## The formation energy, mean nearest-neighbour distance, band gap and density of crystals of space group C2 from calculation

This table covers 9 crystals of space group C2. For each of them it gives the formation energy, mean nearest-neighbour distance, band gap and density. The values come from r2SCAN calculations run in VASP.

```
crystal	formation energy (eV/atom)	mean nearest-neighbour distance (Å)	band gap (eV)	density (g/cm³)
TiSi2O6	-3.104	1.6402	4.773	2.58
HfSi2GeO8	-2.828	1.6563	5.253	3.66
ZrSi2GeO8	-2.797	1.6595	5.268	2.96
Ge3SnO7	-1.622	1.8126	1.744	5.64
Sc2In2As3F3	-1.887	2.3115	0.525	4.55
In2CuAuTe2Se2	-0.387	2.5542	0.000	6.50
Ti4Al3Si4Ge	-0.400	2.5876	0.000	4.18
Ti2WSi2Ge4	-0.285	2.5926	0.000	7.77
Cu3Au2Sn	0.008	2.6454	0.000	12.67
```

The density ranges from 2.58 g/cm³ for TiSi2O6 to 12.67 g/cm³ for Cu3Au2Sn. Where the density is higher, the formation energy is mostly higher too. HfSi2GeO8 does not fit this pattern when set beside ZrSi2GeO8. Its density is higher, 3.66 g/cm³ against 2.96 g/cm³. Its formation energy is lower, -2.828 eV/atom against -2.797 eV/atom. Split the table into the 4 crystals that contain oxygen and the others. The mean density is 3.71 g/cm³ in the first group. It is 7.13 g/cm³ in the second.